The table lists the lattice parameter b, volume per atom and lattice parameter c of 8 crystals of space group P2_12_12, calculated with SevenNet-l3i5 in SevenNet 0.13.0.

```
crystal  b (Å)  volume per atom (Å³)  c (Å)
ZrNbO4   5.292                12.628   5.80
HfTiS4   6.178                20.594   7.09
ZrHfO4   5.278                12.702   5.81
ZrTiO4   5.157                11.760   5.73
GeSnO4   5.112                10.958   5.62
ZrSiO4   5.017                10.390   5.48
ZrTiS4   6.218                20.963   7.13
NbAlO4   5.009                10.553   5.55
```

Sorted by lattice parameter c, the crystals appear in exactly the same order as when sorted by volume per atom. Separating the 3 crystals that contain titanium from the rest gives a mean lattice parameter c of 6.65 Å for this group and 5.65 Å for the remainder. ZrTiS4 has the largest lattice parameter c in the table, and ZrSiO4 has the smallest lattice parameter c.